The table below lists the change in volume per atom and distance to the site's neighbours of 7 point defects in crystals that contain palladium. All values were calculated with MACE-MPA-0+D3(BJ) in MACE.

\begin{tabular}{lrrrr}
\hline
crystal & crystal structure & defect & change in volume (\%) & mean distance to neighbours (Å) \\
\hline
Na2PdC2 & P-3m1 & As-doped, cell of 30 atoms & 3.737 & 1.706 \\
PdP2 & C2/c & 12.5\% Si & 0.896 & 2.292 \\
K2PdBr4 & P4/mmm & Cl-doped, cell of 28 atoms & -0.966 & 2.349 \\
Pd3P2S8 & P-3m1 & Sn-doped, cell of 26 atoms & 3.133 & 2.421 \\
ScPdSb & Imm2 & Cu-doped, +0.75\% biaxial strain in the (110) plane, cell of 24 atoms & -0.494 & 2.704 \\
Y2NiPdBi2 & R3m & Co-doped, cell of 24 atoms & -0.254 & 2.789 \\
Cs4PdPtC4 & P-3m1 & 25\% Ba & -6.593 & 3.754 \\
\hline
\end{tabular}

Among the crystals in the table, As-doped Na2PdC2 has the largest change in volume per atom, at 3.737 %, and Cs4PdPtC4 with 25% Ba has the smallest change in volume per atom, at -6.593 %. The table shows a tendency for the change in volume per atom to decrease as the distance to the site's neighbours increases, such that crystals with a larger distance to the site's neighbours mostly have a smaller change in volume per atom. Co-doped Y2NiPdBi2 and Cl-doped K2PdBr4 do not follow the tendency. The distance to the site's neighbours is 2.789 Å for Co-doped Y2NiPdBi2 and 2.349 Å for Cl-doped K2PdBr4, so larger for Co-doped Y2NiPdBi2, while the change in volume per atom of Co-doped Y2NiPdBi2 (-0.254 %) is larger than that of Cl-doped K2PdBr4 (-0.966 %).